The density and mean nearest-neighbour distance shown for the following 8 crystals that contain molybdenum were obtained by calculation, with LDA as the method and VASP as the code. Mean atomic masses are derived from the formulas and are not outputs of the calculations.

| crystal | structure | density (g/cm³) | mean atomic mass (u) | mean nearest-neighbour distance (Å) |
|---|---|---|---|---|
| V2MoO8 | Cmm2 | 4.0 | 29.62 | 1.732 |
| MoN2 | P-6m2 | 7.5 | 41.32 | 1.610 |
| ZrMo2N3 | P6_322 | 8.7 | 54.19 | 2.182 |
| Mo2GeC | P3m1 | 7.9 | 69.14 | 2.263 |
| TaWMo3N5 | P3m1 | 12.1 | 72.27 | 2.154 |
| MoAs2 | I4/mmm | 8.8 | 81.93 | 2.721 |
| TaWMoP3 | Amm2 | 10.6 | 92.28 | 2.452 |
| Mn3PtIrMo3 | Pm | 13.3 | 105.00 | 2.525 |

Crystals with a larger mean nearest-neighbour distance tend to have a higher mean atomic mass as well. The trend does not hold for V2MoO8 and MoN2. Although V2MoO8 has a larger mean nearest-neighbour distance (1.732 Å versus 1.610 Å), its mean atomic mass is lower, at 29.62 u compared with 41.32 u. Of all entries, MoN2 shows the smallest mean nearest-neighbour distance, 1.610 Å, while MoAs2 shows the largest, 2.721 Å.